Table of formation energies for crystals that contain nitrogen

The table below lists the formation energies of 19 crystals that contain nitrogen, calculated with PBEsol in GPAW. The column for mean atomic mass needs no calculation, since it follows from the chemical formula.

| crystal | structure | mean atomic mass (u) | formation energy (eV/atom) |
|---|---|---|---|
| La8Se3N4O3 | Pm | 80.7 | -2.10 |
| ZrHf4NbC2N4 | Amm2 | 81.5 | -1.53 |
| TiN | zinc blende | 30.9 | -1.53 |
| Hf3C2N | I4/mmm | 95.6 | -1.34 |
| Y3InN4 | Pm-3m | 54.7 | -1.33 |
| Hf2Nb2WN5 | Immm | 79.7 | -1.23 |
| Zr3Si3N8 | R3 | 33.6 | -1.20 |
| Ti2SiN4 | Cc | 25.7 | -1.18 |
| Nb2CN | R-3m | 53.0 | -0.96 |
| HfMoN | Pmn2_1 | 96.1 | -0.93 |
| Ta2Nb2P3N | C2 | 81.8 | -0.92 |
| TaNbCN | Amm2 | 75.0 | -0.91 |
| TaNb2N3 | P3m1 | 68.1 | -0.90 |
| HfNb2Mo3N6 | P-6m2 | 61.3 | -0.89 |
| TaWCN | Pmm2 | 97.7 | -0.75 |
| Nb2W2CN | P4mm | 96.6 | -0.63 |
| SnPbNCl | R3m | 93.8 | -0.08 |
| Ni2NCl | P-4m2 | 41.7 | 0.06 |
| Ni2BrN | P-6m2 | 52.8 | 0.43 |

The formation energy ranges from -2.10 eV/atom for La8Se3N4O3 to 0.43 eV/atom for Ni2BrN. In this table, the mean atomic mass and the formation energy show no clear relation to each other. With mean atomic masses of 95.6 u and 93.8 u, Hf3C2N and SnPbNCl are almost alike in this respect, yet their formation energies of -1.34 eV/atom and -0.08 eV/atom are clearly apart.